### Computed electron affinity, ionisation energy and minimum direct gap across films that contain arsenic

Here are 11 films that contain arsenic, with their electron affinity, ionisation energy and minimum direct gap as calculated with PBEsol using the unnamed code.

```
crystal             crystal structure    film  electron affinity (eV)  ionisation energy (eV)  minimum direct gap (eV)
AlIn4As3P2(100)                 I-4m2   6.3 Å                    4.73                     5.1                    0.854
In5Sb2AsP2(11-20)                 R3m   6.5 Å                    4.56                     4.9                    0.528
Ga2AsP(110)                     I-42d  13.7 Å                    4.35                     5.1                    1.127
Al3InSb3As(11-20)                 R3m   8.7 Å                    4.19                     4.7                    0.603
AlGaIn4As6(010)                    Cm  12.6 Å                    4.16                     4.9                    0.710
Ga3As2P(100)                     Imm2   7.9 Å                    4.11                     5.1                    1.189
In2BAs3(100)                     Imm2   3.9 Å                    3.85                     5.0                    1.303
Al3Ga2SbAs4(11-20)                R3m   4.1 Å                    3.77                     5.4                    1.687
Al2In3As5(11-20)                  R3m   4.2 Å                    3.68                     5.3                    1.815
AlAuAsBr(010)                      Cc  18.2 Å                    3.59                     5.2                    1.641
KNa2AsO4(100)                   I-42m   5.7 Å                    2.50                     5.9                    3.369
```

KNa2AsO4(100) tops the list for minimum direct gap with 3.369 eV, while In5Sb2AsP2(11-20) comes last with 0.528 eV. Where the minimum direct gap is larger, the ionisation energy is mostly higher too. Not every pair fits. With a minimum direct gap of 1.303 eV, In2BAs3(100) is ahead of AlIn4As3P2(100) at 0.854 eV, but its ionisation energy of 5.0 eV is lower than the 5.1 eV of AlIn4As3P2(100). For minimum direct gap, the 6 crystals that contain indium average 0.969 eV, against 1.803 eV for the others.